**Maximum atomic spin moment and density of states near the Fermi level of point defects in crystals that contain cobalt**

Here are maximum atomic spin moment and density of states near the Fermi level for 11 point defects in crystals that contain cobalt. All values come from PBEsol calculations run in Quantum ESPRESSO 7.5.

```
crystal    crystal structure                            defect  max. spin moment of an atom (μB)  DOS within 0.4 eV of the Fermi level (states/eV per atom)
LiCo2S2O2                 Cm                             25% P                              0.32                                                        0.5
AlCoCu2                 P4mm        Mn-doped, cell of 32 atoms                              3.04                                                        0.6
FeCo               CsCl type                            25% Ru                              2.83                                                        0.8
Al3CoNi                  R3m                          14.3% Zn                              1.30                                                        0.8
CoO                     R-3m  H interstitial, cell of 29 atoms                              2.23                                                        0.8
Co3Cu3Pt2               P4mm                          12.5% Ir                              1.85                                                        0.9
Fe4CoNi3                Cmmm                          16.7% Pt                              2.61                                                        0.9
Co2Pd                 I4/mmm                          11.1% Cu                              1.80                                                        1.0
FeCo2Ni               P4/mmm                          12.5% Cu                              2.63                                                        1.0
TiCo               CsCl type        Mg-doped, cell of 32 atoms                              0.78                                                        1.0
YCo5                  P6/mmm                            10% Cu                              1.54                                                        1.3
```

The maximum atomic spin moment runs from 0.32 μB for LiCo2S2O2 with 25% P up to 3.04 μB for Mn-doped AlCoCu2. There is no obvious pattern linking density of states near the Fermi level to maximum atomic spin moment among these crystals.